Table of band gap and effective electron mass: crystals of space group R-3

I used VASP 6.6.1 with r2SCAN to calculate the band gap and effective electron mass of the 7 crystals of space group R-3 in this table. I did not relax the structures with the method used for these numbers. They were relaxed with PBEsol first.

| crystal | band gap (eV) | electron mass (mₑ) |
|---|---|---|
| LaCuC2O6 | 1.35 | 1.86 |
| CuBiC2O6 | 1.19 | 1.50 |
| Ba2SrSeO6 | 3.32 | 0.54 |
| Ba2TaBiO6 | 2.87 | 0.49 |
| Ba2TaSbO6 | 1.97 | 0.46 |
| Si3GeO8 | 3.56 | 0.42 |
| ScGa3O6 | 4.16 | 0.36 |

Of all entries, ScGa3O6 comes out with the largest band gap (4.16 eV). The smallest band gap is that of CuBiC2O6, at 1.19 eV. As a rule in this table, a larger effective electron mass goes together with a smaller band gap. Ba2SrSeO6 and Ba2TaSbO6 go against this. Ba2SrSeO6 has the larger effective electron mass of the two, 0.54 mₑ compared with 0.46 mₑ, but its band gap, 3.32 eV, is larger than the 1.97 eV of Ba2TaSbO6.